Listed below are minimum direct gap, electronic permittivity and minimum optical phonon frequency of 10 crystals of space group P3m1. Every value was calculated with PBE+D3(BJ) using the unnamed plane-wave code.

```
crystal     minimum direct gap (eV)  electronic relative permittivity  min. optical phonon at Γ (cm⁻¹)
Zn2BrCl3                      3.219                             3.797                            21.04
Al4TeSe2S                     1.354                             7.064                            21.79
CdPbI4                        2.219                             5.859                            15.76
SiSeS                         1.450                             8.597                           178.00
Cd2BrCl3                      2.884                             3.671                            20.61
Ca2BrCl3                      5.296                             2.898                            26.72
Al2Ga2Se3S                    1.593                             7.009                            14.39
Al4Se3S                       2.229                             6.537                            22.17
W4SeS7                        1.370                            11.873                            19.68
Mg2BrCl3                      4.595                             3.034                            24.69
```

At the top of the range, Ca2BrCl3 reaches a minimum direct gap of 5.296 eV. At the bottom stands Al4TeSe2S with 1.354 eV. A tendency is clear: where the minimum direct gap is larger, the electronic permittivity is mostly lower. Compare Zn2BrCl3 with Cd2BrCl3: Zn2BrCl3 has the larger minimum direct gap, 3.219 eV against 2.884 eV, and still its electronic permittivity (3.797) is higher than that of Cd2BrCl3 (3.671).